## Calculated distance to the site's neighbours and change in volume per atom for point defects in crystals that contain magnesium

The table holds calculated distance to the site's neighbours and change in volume per atom for 18 point defects in crystals that contain magnesium. All runs used SevenNet-l3i5 in SevenNet.

\begin{tabular}{lrrrr}
\hline
crystal & crystal structure & defect & mean distance to neighbours (Å) & change in volume (\%) \\
\hline
MgZnTe2 & P-4m2 & Ag-doped, cell of 32 atoms & 2.8106 & 1.1 \\
Mg2Zn3CdO6 & Cm & 11.1\% Ga & 1.8996 & -0.1 \\
MgCdSn2O6 & R3 & 25\% Al & 1.9827 & -3.7 \\
BaMg2Tl & Heusler & Zn-doped, cell of 32 atoms & 3.2363 & -1.1 \\
MgCdSe2 & P3m1 & 5.56\% P & 2.4947 & -0.3 \\
Mg2Zn3CdTe6 & P3m1 & 16.7\% Sb & 2.6765 & 0.7 \\
LiMgVO4 & Cmcm & P-doped, cell of 28 atoms & 2.0585 & 4.4 \\
YMg & CsCl type & Ag-doped, cell of 32 atoms & 3.0724 & -2.3 \\
Mg2Zn3O5 & R3m & As-doped, cell of 40 atoms & 2.2921 & 3.6 \\
MgZnSe2 & Cm & 12.5\% N & 2.0189 & -6.7 \\
Mg4P2Se & P4/mmm & Cl-doped, cell of 28 atoms & 2.7056 & 0.4 \\
MgO & R-3m & 4.17\% F & 2.2388 & 1.6 \\
Mg2ZrO4 & I-42d & 12.5\% N & 2.0852 & 1.7 \\
GdMgGa & P-62m & 11.1\% Si & 3.0041 & -0.8 \\
MgSnP2 & P3m1 & C-doped, cell of 36 atoms & 2.3128 & -3.0 \\
MgSe & zinc blende & 12.5\% I & 2.8664 & 3.7 \\
YMgCu & P-62m & 11.1\% Lu & 3.1426 & -0.6 \\
MgZn2HgS4 & P3m1 & 6.25\% N & 2.0587 & -2.5 \\
\hline
\end{tabular}

For change in volume per atom, the range runs from -6.7 % for MgZnSe2 with 12.5% N up to 4.4 % for P-doped LiMgVO4. I find no clear link between the change in volume per atom and the distance to the site's neighbours for these crystals.